# Overview of the calculated layer spacing, mean nearest-neighbour distance and interlayer binding energy of sheets that contain sulfur

Calculations with PET-MAD-S 1.6+D3(BJ), carried out in UPET, provided the layer spacing, mean nearest-neighbour distance and interlayer binding energy of the 9 sheets that contain sulfur given in the table.

```
crystal,form,layer spacing (Å),mean nearest-neighbour distance (Å),binding energy of the two layers (J/m²)
HfSeS,"turned 180°, S over S",6.054,2.58,0.33
SnSeS,"turned 180°, Se over Se",6.058,2.63,0.28
PtS2,"parallel, S over S",6.062,2.39,0.22
ZrSeS,"turned 180°, S over S",6.066,2.61,0.33
ZrS2,"turned 180°, S over S",6.325,2.57,0.23
HfS2,"turned 180°, S over S",6.382,2.54,0.22
MoS2,"turned 180°, S over S",6.661,2.40,0.28
In2SeS,"turned 180°, Se over a hollow",8.191,2.58,0.29
GaS,"parallel, S over S",8.321,2.33,0.17
```

In general, a larger mean nearest-neighbour distance is accompanied by a higher interlayer binding energy. This trend is not followed by SnSeS and HfSeS. For SnSeS, the mean nearest-neighbour distance is 2.63 Å and the interlayer binding energy is 0.28 J/m², while for HfSeS they are 2.58 Å and 0.33 J/m². Thus the mean nearest-neighbour distance of SnSeS is larger, but its interlayer binding energy is lower.